Calculations with r2SCAN+rVV10 in VASP 6.6.1 gave the electron affinity and minimum direct gap of 10 films that contain gallium, which are listed in the table. The crystal structures had been relaxed with r2SCAN before these calculations.

| crystal | crystal structure | film | electron affinity (eV) | minimum direct gap (eV) |
|---|---|---|---|---|
| Ga2AsN(11-20) | R3m | 3.6 Å | 3.35 | 2.6 |
| Ga2O3(0001) | R-3c | 4.5 Å | 3.48 | 2.9 |
| GaBN2(11-20) | P3m1 | 4.3 Å | 3.55 | 1.9 |
| Al2GaN3(11-20) | P-3m1 | 8.7 Å | 4.02 | 0.9 |
| Ga2InSb3(100) | I-4m2 | 8.8 Å | 4.02 | 0.7 |
| GaSb(10-10) | wurtzite | 15.2 Å | 4.03 | 0.8 |
| GaIn2Sb3(010) | Imm2 | 13.5 Å | 4.15 | 0.6 |
| AlGa2As3(11-20) | P3m1 | 10.0 Å | 4.27 | 1.5 |
| GaAlAs2(11-20) | R3m | 6.0 Å | 4.90 | 0.7 |
| GaInS3(110) | C2/m | 11.0 Å | 5.28 | 0.5 |

In general, the minimum direct gap was smaller where the electron affinity was larger. Against this, AlGa2As3(11-20) had a larger electron affinity than Ga2InSb3(100) (4.27 eV and 4.02 eV), while its minimum direct gap was larger (1.5 eV and 0.7 eV). The largest minimum direct gap in the table belonged to Ga2O3(0001) (2.9 eV), the smallest to GaInS3(110) (0.5 eV). The mean minimum direct gap was 0.6 eV for the 3 crystals that contain indium and 1.6 eV for all other entries.